Table of maximum gap near the Fermi level, change in volume per atom and distance to the site's neighbours for point defects in crystals that contain sulfur

Listed below are 10 point defects in crystals that contain sulfur together with their maximum gap near the Fermi level, change in volume per atom and distance to the site's neighbours. All values were calculated with r2SCAN using the unnamed code.

| crystal | crystal structure | defect | max. gap near the Fermi level (eV) | change in volume (%) | mean distance to neighbours (Å) |
|---|---|---|---|---|---|
| Ge4Te3S | Cm | 12.5% Ga | 0.256 | -0.766 | 2.541 |
| Cd2SeS | P-4m2 | Sb-doped, cell of 32 atoms | 0.795 | 1.231 | 2.744 |
| Cd3Se2S | Cm | 25% Br | 1.107 | 4.886 | 2.877 |
| SiS2 | I-42d | Sb-doped, cell of 24 atoms | 1.225 | 5.064 | 2.501 |
| Hg3S2Cl2 | I2_13 | 25% Se | 1.231 | -0.604 | 2.781 |
| BeAg2SnS4 | I-4 | In-doped, cell of 32 atoms | 1.437 | -0.144 | 2.464 |
| Zn5Be2Se3S4 | R3m | Sb-doped, cell of 42 atoms | 1.545 | 1.129 | 2.477 |
| Mg2AlAgS4 | I-42m | Cu-doped, cell of 40 atoms | 2.556 | -1.228 | 2.321 |
| BeAg2SiS4 | I-4 | B-doped, cell of 40 atoms | 2.740 | -2.164 | 1.945 |
| ZnS | wurtzite | Be-doped, cell of 36 atoms | 2.906 | -1.603 | 2.158 |

In general, the distance to the site's neighbours is smaller where the maximum gap near the Fermi level is larger. This does not hold for every pair. Cd3Se2S with 25% Br has a larger maximum gap near the Fermi level than Ge4Te3S with 12.5% Ga (1.107 eV against 0.256 eV), but a larger distance to the site's neighbours (2.877 Å against 2.541 Å).